### Density of states near the Fermi level, substitution energy and change in volume per atom for a set of niobium-doped crystals

This table holds 16 niobium-doped crystals. Each row gives the density of states near the Fermi level, substitution energy and change in volume per atom, calculated with PBEsol in VASP.

| crystal | crystal structure | defect | DOS within 0.4 eV of the Fermi level (states/eV per atom) | substitution energy (eV) | change in volume (%) |
|---|---|---|---|---|---|
| TiTaC2 | P4/mmm | Nb-doped, cell of 32 atoms | 0.299 | 0.7 | 0.61 |
| TaSi2 | P6_422 | Nb-doped, cell of 27 atoms | 0.308 | -0.3 | 0.04 |
| ZrTi3Si8 | Cm | Nb-doped, cell of 24 atoms | 0.308 | 0.5 | 0.55 |
| ZrTiSi4 | F222 | Nb-doped, cell of 36 atoms | 0.339 | -0.2 | -1.14 |
| ZrTiTa2N4 | Pmm2 | Nb-doped, −1% biaxial strain in the (001) plane, cell of 32 atoms | 0.346 | 0.9 | -0.62 |
| Hf2TiN3 | I4/mmm | Nb-doped, cell of 30 atoms | 0.356 | 1.4 | -0.54 |
| HfTi2CN2 | P3m1 | Nb-doped, cell of 24 atoms | 0.364 | 1.0 | -0.85 |
| ZnCu | CsCl type | Nb-doped, cell of 32 atoms | 0.381 | 1.6 | 1.95 |
| Hf2Mo2C3 | R3m | Nb-doped, cell of 28 atoms | 0.446 | -0.5 | 0.77 |
| IrO2 | Pa-3 | Nb-doped, cell of 24 atoms | 0.484 | -5.7 | 1.29 |
| TiNiSi2 | P4/mmm | Nb-doped, cell of 32 atoms | 0.503 | 0.6 | 0.72 |
| ZrRuAs | P-62m | Nb-doped, cell of 27 atoms | 0.531 | 1.2 | -0.69 |
| ZrCo2Si2 | I4/mmm | Nb-doped, cell of 25 atoms | 0.571 | 1.3 | -1.07 |
| Ti7TaSi8 | Pmmm | Nb-doped, cell of 32 atoms | 0.593 | 0.4 | 0.59 |
| MoSiC2 | P-4m2 | Nb-doped, cell of 32 atoms | 0.626 | -0.7 | 0.50 |
| TaFe2 | cubic Laves | Nb-doped, cell of 24 atoms | 1.252 | 0.2 | -0.10 |

In this table the density of states near the Fermi level and the substitution energy show no clear relation. Nb-doped TiTaC2 shows the lowest density of states near the Fermi level, 0.299 states/eV per atom. Nb-doped TaFe2 shows the highest, 1.252 states/eV per atom. We treat the defects as neutral. The energies refer to atoms exchanged with the pure elements.